The table below lists the basal-plane phonon-limited resistivity at 300 K, basal-plane product of resistivity and mean free path, transverse speed of sound and mean nearest-neighbour distance of 18 crystals that contain cobalt, calculated with PBEsol in the unnamed code. These results say nothing about whether each crystal can be made, and some of the structures exist only on paper.

```
crystal,structure,basal-plane phonon-limited resistivity at 300 K (μΩ cm),basal-plane product of resistivity and mean free path (×10⁻¹⁶ Ω m²),transverse speed of sound (km/s),mean nearest-neighbour distance (Å)
CoMoSi4,P4/mmm,33.5,16.571,4.72,2.387
TiAl2Co,P4/mmm,15.6,9.571,4.28,2.535
Al3CoCu,P3m1,5.8,12.952,4.23,2.409
AlCo2Mo,P4/mmm,11.4,12.241,4.14,2.473
Co2RuMo,P4/mmm,14.6,10.220,3.94,2.564
Al3CoNiRu,P3m1,8.9,13.000,3.80,2.474
NbCo2Rh,P4/mmm,11.1,9.313,3.79,2.598
Al3CoAg,P3m1,6.4,13.742,3.67,2.472
NbCo2Ru,P4/mmm,17.8,6.888,3.63,2.603
AlCo2W,P4/mmm,11.1,11.936,3.56,2.475
Ta2Al3Co,R-3m,39.7,13.376,3.51,2.582
TaCo2Rh,P4/mmm,11.4,10.004,3.40,2.599
AlGa2Co2,P-3m1,16.4,7.789,3.28,2.399
Al3Co2Ag,P4/mmm,12.2,12.821,3.20,2.500
CoCu2Mo,P4mm,17.7,7.901,2.97,2.485
CoCuRhMo,I-4m2,21.2,7.369,2.96,2.574
HfAlCoRh,P4mm,22.0,10.726,2.43,2.611
CoAuSn2,P-3m1,8.0,7.908,2.11,2.604
```

No crystal here exceeds Ta2Al3Co in basal-plane phonon-limited resistivity at 300 K, and none falls below Al3CoCu, whose value of 5.8 μΩ cm compares with 39.7 μΩ cm for Ta2Al3Co. Plotted against each other, the basal-plane phonon-limited resistivity at 300 K and the mean nearest-neighbour distance of these crystals scatter without a clear trend.